# Table of change in volume per atom, density of states near the Fermi level, distance to the site's neighbours and substitution energy for point defects in crystals that contain selenium

Below you find the change in volume per atom, density of states near the Fermi level, distance to the site's neighbours and substitution energy of 11 point defects in crystals that contain selenium. None of these values were measured. They were calculated with rev-vdW-DF2 in VASP.

| crystal | crystal structure | defect | change in volume (%) | DOS within 0.4 eV of the Fermi level (states/eV per atom) | mean distance to neighbours (Å) | substitution energy (eV) |
|---|---|---|---|---|---|---|
| NbMoSe2S2 | P-6m2 | Sb-doped, cell of 24 atoms | 3.46 | 0.615 | 2.708 | 4.3 |
| ZrWTe2Se2 | P3m1 | Sb-doped, cell of 24 atoms | 0.50 | 0.395 | 2.972 | 3.3 |
| ZrPtSe2S2 | P3m1 | As-doped, cell of 24 atoms | -2.01 | 0.194 | 2.689 | 2.2 |
| YNbSe4 | P2/m | W-doped, cell of 24 atoms | -0.93 | 0.316 | 2.574 | 1.9 |
| Ti2TeSe3 | P3m1 | As-doped, cell of 24 atoms | 1.28 | 0.638 | 2.523 | 1.4 |
| ZrHfTeSe3 | P3m1 | Sb-doped, cell of 24 atoms | -0.99 | 0.262 | 2.959 | 1.3 |
| NbMo3Se8 | P-6m2 | P-doped, cell of 36 atoms | -0.91 | 0.349 | 2.419 | 1.2 |
| TiTeSe | P-6m2 | P-doped, cell of 24 atoms | 0.40 | 0.703 | 2.424 | 0.5 |
| PtSe2 | CdI2 type | Cr-doped, cell of 27 atoms | 0.34 | 0.251 | 2.505 | -0.1 |
| MoTeSe | Pm | Cl-doped, cell of 24 atoms | 0.53 | 0.345 | 2.630 | -0.6 |
| TiPbSe2S2 | P3m1 | Sb-doped, cell of 24 atoms | -0.11 | 0.415 | 2.628 | -0.7 |

Let us start with the change in volume per atom. Sb-doped NbMoSe2S2 has the largest change in volume per atom in the table, at 3.46 %. As-doped ZrPtSe2S2 has the smallest, at -2.01 %. A pattern appears when we sort by change in volume per atom. As the change in volume per atom becomes larger, the density of states near the Fermi level mostly becomes higher. Some crystals may break the pattern. The trend has exceptions, and Cl-doped MoTeSe and Sb-doped TiPbSe2S2 are one example. Cl-doped MoTeSe has a larger change in volume per atom than Sb-doped TiPbSe2S2 (0.53 % versus -0.11 %). Still, the density of states near the Fermi level of Cl-doped MoTeSe is lower (0.345 states/eV per atom versus 0.415 states/eV per atom). Two points about the defects. They carry no charge. Their energies are for atoms exchanged with the pure elements.